For 9 manganese-doped crystals we have calculated the change in volume per atom and distance to the site's neighbours with rigid-ion Morse, using LAMMPS 22 Jul 2025, and the results are collected in the following table.

```
crystal,crystal structure,defect,change in volume (%),mean distance to neighbours (Å)
MgGeO3,R-3,"Mn-doped, cell of 40 atoms",0.77,2.20
Mg2Zn3O5,Imm2,"Mn-doped, cell of 30 atoms",1.16,2.06
Cr2CoO4,spinel,"Mn-doped, cell of 28 atoms",1.11,2.03
NiO,R-3m,"Mn-doped, cell of 28 atoms",1.24,2.15
ZnO,wurtzite,"Mn-doped, cell of 36 atoms",0.96,2.06
MgZn4O5,R3m,"Mn-doped, cell of 30 atoms",1.15,2.06
MgZn3O4,Cm,"Mn-doped, −2.4% biaxial strain in the (11-20) plane, cell of 32 atoms",0.88,2.04
MgZn2O3,P6_3mc,"Mn-doped, cell of 36 atoms",0.95,2.07
MgZnO2,P3m1,"Mn-doped, cell of 36 atoms",0.96,2.07
```

Of the crystals in the table, Mn-doped MgGeO3 has the largest distance to the site's neighbours, 2.20 Å, and Mn-doped Cr2CoO4 the smallest, 2.03 Å. Comparing the distance to the site's neighbours with the change in volume per atom, we find no clear pattern connecting the two for these crystals. The 6 crystals that contain zinc have a mean distance to the site's neighbours of 2.06 Å, while the remaining ones average 2.13 Å.